For 14 crystals that contain antimony, the elastic constant C44, density, volume per atom and bulk modulus were calculated with PBEsol, using VASP 6.6.1, and are given below.

| crystal | structure | C44 (GPa) | density (g/cm³) | volume per atom (Å³) | bulk modulus (GPa) |
|---|---|---|---|---|---|
| RbCdSb | P4/nmm | 9 | 5.337 | 33.15 | 22.8 |
| In5Sb3P2 | R3m | 21 | 5.399 | 30.79 | 49.1 |
| GaIn2Sb2As | I-4m2 | 33 | 5.618 | 30.43 | 49.3 |
| AlGa2InSb4 | P3m1 | 21 | 5.269 | 30.27 | 48.9 |
| Al3Ga2InSb6 | P3m1 | 22 | 4.927 | 29.93 | 50.5 |
| K3Cu3Sb2 | R-3m | 15 | 4.216 | 27.15 | 22.7 |
| Al2SbAs | R3m | 29 | 3.994 | 26.05 | 60.8 |
| Ga4SbAs3 | P6_3mc | 31 | 5.390 | 24.08 | 62.9 |
| GeSb | rock salt | 21 | 6.849 | 23.57 | 69.9 |
| Mg3Sb | Cu3Au type | 22 | 3.618 | 22.34 | 44.9 |
| HfIrSb | half-Heusler | 81 | 13.318 | 20.47 | 171.9 |
| NaLi2Sb | Heusler | 33 | 3.389 | 19.43 | 30.8 |
| NbFeSb | half-Heusler | 71 | 8.799 | 17.02 | 184.0 |
| Mg6SbPN2 | P4/mmm | 76 | 3.540 | 15.32 | 89.7 |

The elastic constant C44 ranged from 9 GPa for RbCdSb to 81 GPa for HfIrSb. Where the volume per atom was larger, the elastic constant C44 was usually lower. The tendency did not hold for GaIn2Sb2As and GeSb. GaIn2Sb2As had a volume per atom of 30.43 Å³ and an elastic constant C44 of 33 GPa, while GeSb had 23.57 Å³ and 21 GPa, so the larger volume per atom came with the higher elastic constant C44.